## Results: density, formation energy and mean nearest-neighbour distance for crystals of space group Cm that contain sulfur

The table below lists the density, formation energy and mean nearest-neighbour distance of 13 crystals of space group Cm that contain sulfur, which I calculated with PET-OMat-S in UPET 0.3.1. Mean atomic mass is taken from the formula and is not an output of the runs.

| crystal | density (g/cm³) | formation energy (eV/atom) | mean atomic mass (u) | mean nearest-neighbour distance (Å) |
|---|---|---|---|---|
| Ge2Bi2Te4S | 6.289 | -0.12 | 122.85 | 2.78 |
| PtSn3Se7S | 5.878 | -0.37 | 94.67 | 2.59 |
| Ge2SnTe2S | 5.500 | -0.19 | 91.87 | 2.71 |
| Ge2As2Te4S | 5.462 | -0.02 | 93.06 | 2.63 |
| Cd6Te5S | 5.393 | -0.47 | 112.04 | 2.77 |
| Ge2TeS | 5.066 | -0.14 | 76.23 | 2.59 |
| MgZnCd6Se5S3 | 4.773 | -0.72 | 78.45 | 2.55 |
| CaCu2SnSe3S | 4.537 | -0.66 | 69.36 | 2.45 |
| ZnCd5S6 | 4.527 | -0.67 | 68.32 | 2.48 |
| LaScTa2S8 | 4.503 | -1.25 | 66.85 | 2.41 |
| MgCd3Se2S2 | 4.458 | -0.80 | 72.95 | 2.57 |
| Mg4Te2SeS | 3.263 | -1.06 | 57.93 | 2.59 |
| Mg2SeS | 2.656 | -1.33 | 39.91 | 2.50 |

Of all entries, Ge2As2Te4S comes out with the highest formation energy (-0.02 eV/atom). The lowest formation energy is that of Mg2SeS, at -1.33 eV/atom. As a rule in this table, a higher density goes together with a higher formation energy. I note PtSn3Se7S against Ge2As2Te4S as an exception: the density is 5.878 g/cm³ vs. 5.462 g/cm³, so the density of PtSn3Se7S is higher, while its formation energy, -0.37 eV/atom, is lower than the -0.02 eV/atom I get for Ge2As2Te4S. Mean formation energy: -0.12 eV/atom for the 4 crystals that contain germanium, -0.81 eV/atom for the others.